**Transverse speed of sound, elastic constant C44 and Young's modulus of crystals that contain tantalum**

For 18 crystals that contain tantalum I computed the transverse speed of sound, elastic constant C44 and Young's modulus with LDA in VASP, and the results are collected in the table below.

```
crystal	transverse speed of sound (km/s)	C44 (GPa)	Young's modulus (GPa)
LuTaO4 (I-4m2)	2.36	21.41	131
TaNb (CsCl type)	1.96	43.21	139
Na2TaNbO6 (R3)	3.55	65.12	193
TaAlO4 (I-4m2)	3.33	55.75	198
TaC (zinc blende)	2.65	89.49	227
NaTaSO2 (P4/mmm)	3.90	49.39	229
TaAgO3 (cubic perovskite)	3.17	54.93	247
Li2TaSbO6 (R3)	4.00	128.50	261
LiTaO3 (cubic perovskite)	4.12	68.52	285
TaAlPb2O6 (P4/mmm)	3.41	112.32	293
LiTaO2 (P6_3/mmc)	3.50	70.60	300
NaTaO3 (cubic perovskite)	4.15	78.43	303
TaMnAlIr (F-43m)	3.07	130.24	336
TiTaCo6 (P4/mmm)	3.56	187.10	359
TaN (P-62m)	3.70	211.83	506
TaNbN2 (P-6m2)	4.56	254.92	608
Ta2NbN3 (R32)	4.41	258.37	621
Ta2VN3 (R32)	4.45	261.83	622
```

The transverse speed of sound spans from 1.96 km/s for TaNb up to 4.56 km/s for TaNbN2. There is a general tendency for the Young's modulus to be higher where the transverse speed of sound is higher, with some exceptions. This does not hold for NaTaSO2 and TaMnAlIr: the transverse speed of sound of NaTaSO2 is higher (3.90 km/s compared with 3.07 km/s), but its Young's modulus is lower, 229 GPa against 336 GPa. A further case that does not fit is Na2TaNbO6 compared with TaAgO3: even with the higher transverse speed of sound of the two, 3.55 km/s against 3.17 km/s, Na2TaNbO6 shows a lower Young's modulus of 193 GPa, while TaAgO3 sits at 247 GPa. Taking only the 4 crystals that contain nitrogen, the average transverse speed of sound is 4.28 km/s, compared with 3.34 km/s for those that do not.